This table reports calculated density and elastic constant C33 for 9 crystals of space group P3m1 that contain tin. The calculations used GFN1-xTB in tblite 0.8.0.

```
crystal     density (g/cm³)  C33 (GPa)
Si2Ge4SnPb              5.2        107
SiGeSn2                 5.1        108
Ge2Sn                   5.4        112
Si3Ge3Sn2               4.5        132
Si6Ge9Sn                4.1        140
Si3Sn                   3.5        153
Si5Ge3SnC3              4.1        216
Si4GeSnC4               4.4        335
Si7GeSnC7               3.9        373
```

Si7GeSnC7 has the highest elastic constant C33 in the table (373 GPa), and Si2Ge4SnPb the lowest elastic constant C33 (107 GPa). Crystals with a higher density tend to have a lower elastic constant C33.

Comparing Si4GeSnC4 with Si3Sn gives a counterexample. The density of Si4GeSnC4 (4.4 g/cm³) exceeds that of Si3Sn (3.5 g/cm³), while the elastic constant C33 of Si4GeSnC4 (335 GPa) is higher than that of Si3Sn (153 GPa). The 3 crystals that contain carbon have a mean elastic constant C33 of 308 GPa, the others one of 125 GPa.